Calculated mean nearest-neighbour distance and surface energy of films with (010) faces

The mean nearest-neighbour distance and surface energy of 13 films with (010) faces were calculated with PET-OMAD-S by means of UPET. The values are reported in the table below.

| crystal | crystal structure | film | mean nearest-neighbour distance (Å) | surface energy (J/m²) |
|---|---|---|---|---|
| Ga3InSbAs3(010) | Cm | 6.2 Å | 2.49 | 0.55 |
| ZrTiN(010) | Cmmm | 15.4 Å | 2.12 | 2.35 |
| Ta3CN2(010) | Imm2 | 4.5 Å | 1.98 | 3.39 |
| Pb3TeSe2(010) | C2/c | 13.2 Å | 2.92 | 0.32 |
| Al2GaAs2P(010) | Imm2 | 6.0 Å | 2.39 | 0.85 |
| AlGaTlP3(010) | Imm2 | 4.0 Å | 2.34 | 0.63 |
| ScOF(010) | P2_1/c | 5.1 Å | 1.95 | 1.98 |
| Al3Ga2Sb3As2(010) | Cm | 4.3 Å | 2.50 | 0.53 |
| CuGe2As3(010) | Cc | 17.8 Å | 2.36 | 0.63 |
| BiSbTe4(010) | C2/m | 9.2 Å | 2.88 | 0.25 |
| Al2GaIn3As3P3(010) | Cm | 6.1 Å | 2.41 | 0.77 |
| TiPdSi2(010) | P2_1/m | 7.1 Å | 2.43 | 1.42 |
| Si4GeC(010) | Imm2 | 3.6 Å | 2.18 | 1.08 |

The mean nearest-neighbour distance and the surface energy are broadly related in the opposite sense, a larger mean nearest-neighbour distance usually going with a lower surface energy. An exception is provided by TiPdSi2(010) and AlGaTlP3(010). The mean nearest-neighbour distance is larger for TiPdSi2(010), at 2.43 Å compared with 2.34 Å, yet the surface energy of TiPdSi2(010) is higher, at 1.42 J/m² compared with 0.63 J/m².